Effective hole mass, minimum direct gap and effective electron mass of crystals that contain bismuth

For 7 crystals that contain bismuth, we compute the effective hole mass, minimum direct gap and effective electron mass with r2SCAN+D3(BJ), using GPAW, and collect the results in the table below. Before these calculations, we relax the crystal structures with PBE+D3(BJ). Unlike the other columns, the mean atomic mass is not a calculated result but follows from the formula.

| crystal | structure | mean atomic mass (u) | hole mass (mₑ) | minimum direct gap (eV) | electron mass (mₑ) |
|---|---|---|---|---|---|
| BiClO | P4/nmm | 87 | 1.07 | 3.4 | 0.37 |
| BiBrO | P4/nmm | 102 | 0.98 | 2.7 | 0.38 |
| BiIO | P4/nmm | 117 | 0.64 | 2.2 | 0.30 |
| LiBiNF | R3m | 62 | 1.38 | 2.0 | 0.66 |
| BiSbTeSe2 | R3m | 123 | 0.12 | 0.6 | 0.14 |
| Bi2Te3 | R-3m | 160 | 0.06 | 0.5 | 0.11 |
| Bi2Se3 | R-3m | 131 | 0.14 | 0.4 | 0.13 |

The minimum direct gap ranges from 0.4 eV for Bi2Se3 up to 3.4 eV for BiClO. As a rule, the table shows a smaller minimum direct gap for crystals whose mean atomic mass is higher. The trend breaks for BiBrO and LiBiNF. Although the mean atomic mass of BiBrO is higher (102 u, compared with 62 u for LiBiNF), the minimum direct gap of BiBrO is larger (2.7 eV, compared with 2.0 eV). We see a steady fall of the minimum direct gap along BiClO 3.4 eV, BiBrO 2.7 eV, BiIO 2.2 eV, where each step swaps one element for the next heavier member of its group. The mean minimum direct gap is 2.8 eV for the 3 crystals that contain oxygen, compared with 0.9 eV for the rest of the table.